# Calculated Fermi velocities of crystals of space group R-3m

Calculations with LDA in SIESTA have now been completed for 7 crystals of space group R-3m, and the table presents the resulting Fermi velocities. Structural relaxation had been carried out in advance with r2SCAN, and the resulting geometries were used as given. The mean atomic mass listed in the table is not a result of the calculations but follows directly from the chemical formula.

```
crystal	mean atomic mass (u)	mean Fermi velocity (×10⁵ m/s)
AuPd	151.69	4.941
In2TeSe	109.05	7.978
AgPd	107.15	6.416
CuPd	84.98	6.234
HfNbC2	73.85	6.254
BaZrN2	64.14	3.012
YZrN2	52.04	8.316
```

No clear relation between mean atomic mass and Fermi velocity is apparent in this table. The values of Fermi velocity are bounded by those of YZrN2 and BaZrN2, at 8.316 ×10⁵ m/s and 3.012 ×10⁵ m/s respectively.